Calculated ionisation energy, band gap and electron affinity for films that contain chlorine

The table lists 13 films that contain chlorine together with their ionisation energy, band gap and electron affinity. All values were calculated with PBE in GPAW.

\begin{tabular}{lrrrrr}
\hline
crystal & crystal structure & film & ionisation energy (eV) & band gap (eV) & electron affinity (eV) \\
\hline
Cs2PbCl6(110) & Fm-3m & 11.5 Å & 7.2 & 1.5 & 5.8 \\
Na3ScCl6(010) & P2\_1/c & 3.6 Å & 6.7 & 2.3 & 4.4 \\
AlCuNCl(11-20) & P3m1 & 8.1 Å & 5.2 & 1.2 & 3.9 \\
Mg2ClF3(100) & – & 9 Å, Cl at the surface & 7.2 & 3.4 & 3.9 \\
BiSeCl(010) & Pnma & 4.2 Å & 5.9 & 2.3 & 3.5 \\
CuCl(11-20) & wurtzite & 3.8 Å & 4.9 & 1.6 & 3.3 \\
CaCdAsCl(11-20) & P-6m2 & 4.7 Å & 4.8 & 2.2 & 2.6 \\
CaHCl(11-20) & P6\_3/mmc & 3.8 Å & 5.6 & 3.1 & 2.5 \\
Na2BrCl(10-10) & R-3m & 10.8 Å & 5.4 & 2.9 & 2.5 \\
BaCl2(010) & Pnma & 9.4 Å & 6.9 & 5.1 & 1.8 \\
LiCl(10-10) & wurtzite & 6.8 Å & 7.6 & 5.8 & 1.7 \\
KNaCl2(11-20) & R-3m & 6.4 Å & 5.8 & 4.1 & 1.7 \\
K2BrCl(110) & P4/mmm & 13.1 Å & 6.1 & 4.6 & 1.5 \\
\hline
\end{tabular}

Of all the crystals here, Cs2PbCl6(110) has the largest electron affinity, with 5.8 eV. The smallest electron affinity is found for K2BrCl(110), with 1.5 eV. Most crystals with a larger band gap have a smaller electron affinity. This is a tendency, not a strict rule. Mg2ClF3(100) and CaCdAsCl(11-20) go against this tendency. Mg2ClF3(100) has the larger band gap of the two (3.4 eV and 2.2 eV), but its electron affinity of 3.9 eV is larger than that of CaCdAsCl(11-20), which is 2.6 eV.